The 6 crystals that contain cadmium below are listed with their effective hole mass and maximum zone-centre phonon frequency without LO shift, computed by LDA in SIESTA.

| crystal | structure | hole mass (mₑ) | max. phonon at Γ, no LO shift (cm⁻¹) |
|---|---|---|---|
| ZnCd2SeS2 | P3m1 | 0.27 | 317.9 |
| Cd2PbSeS2 | P3m1 | 0.58 | 275.8 |
| ZnCdTe2 | P-4m2 | 0.16 | 184.1 |
| MgCdTe2 | P3m1 | 0.29 | 264.3 |
| ZnCd3Se4 | Cm | 0.16 | 227.4 |
| ZnCd2Te3 | I-4m2 | 0.15 | 188.4 |

A higher maximum zone-centre phonon frequency without LO shift mostly goes with a larger effective hole mass in these crystals. The trend does not hold for ZnCd2SeS2 relative to Cd2PbSeS2: maximum zone-centre phonon frequency without LO shift 317.9 cm⁻¹ against 275.8 cm⁻¹, effective hole mass 0.27 mₑ against 0.58 mₑ. The crystal with the higher maximum zone-centre phonon frequency without LO shift thus has the smaller effective hole mass. No crystal in the table exceeds Cd2PbSeS2 in effective hole mass (0.58 mₑ), and none falls below ZnCd2Te3 (0.15 mₑ).